For 10 single layers that contain sulfur, the table gives the ionisation energy, minimum direct gap, mean nearest-neighbour distance and electron affinity as calculated with MS2 in GPAW 26.7.0.

```
crystal	ionisation energy (eV)	minimum direct gap (eV)	mean nearest-neighbour distance (Å)	electron affinity (eV)
SnS2	7.06	2.3	2.57	5.002
PtS2	6.59	2.2	2.39	4.470
ZrS2	6.77	2.0	2.57	5.229
WS2	5.86	1.9	2.41	3.925
SnS	4.85	1.9	2.56	3.172
HfSeS	6.06	1.8	2.58	5.041
PbS	4.52	1.8	2.66	2.720
WMoS4	6.00	1.8	2.40	4.228
MoS2	6.12	1.7	2.41	4.419
HfTeS	4.74	0.8	2.65	4.704
```

The electron affinity and the ionisation energy mostly go up together in this table. The tendency fails for HfTeS against WMoS4: the electron affinity of HfTeS is larger (4.704 eV versus 4.228 eV), and still its ionisation energy is lower (4.74 eV versus 6.00 eV). We find a further counterexample in HfSeS and PtS2. The electron affinity of HfSeS is larger (5.041 eV compared with 4.470 eV), but the ionisation energy of HfSeS is lower than that of PtS2, at 6.06 eV against 6.59 eV. Of all entries, ZrS2 shows the largest electron affinity (5.229 eV), while PbS shows the smallest electron affinity (2.720 eV).